Computed elastic constant C44, elastic constant C12 and transverse speed of sound of crystals that contain tellurium

Calculations with MACE-MPA-0+D3(BJ) in MACE gave the elastic constant C44, elastic constant C12 and transverse speed of sound shown here. The table contains 11 crystals that contain tellurium.

| crystal | structure | C44 (GPa) | C12 (GPa) | transverse speed of sound (km/s) |
|---|---|---|---|---|
| Zn3Hg3Te5S | P3m1 | 12 | 42.2 | 1.39 |
| NbAg3Te3Se | R3m | 14 | 18.9 | 1.42 |
| HgZnTe2 | P6_3mc | 14 | 39.1 | 1.52 |
| Ag2HgSiTe4 | I-42m | 15 | 38.4 | 1.27 |
| CdTe | zinc blende | 17 | 34.9 | 1.36 |
| CdTe | P3_221 | 19 | 30.6 | 1.65 |
| BiAsTe2 | P3m1 | 20 | 30.8 | 1.46 |
| SbAsTe2Se | R3m | 21 | 23.0 | 1.58 |
| Al2CdTe4 | spinel | 28 | 48.0 | 1.72 |
| SrCa2Te3 | P-3m1 | 34 | 18.5 | 2.36 |
| Mg6TeSeO12 | R-3 | 76 | 91.8 | 4.20 |

Knowing the elastic constant C12 of a crystal here gives no clear hint about its transverse speed of sound. The largest value of the elastic constant C12 is 91.8 GPa, for Mg6TeSeO12. The smallest is 18.5 GPa, for SrCa2Te3.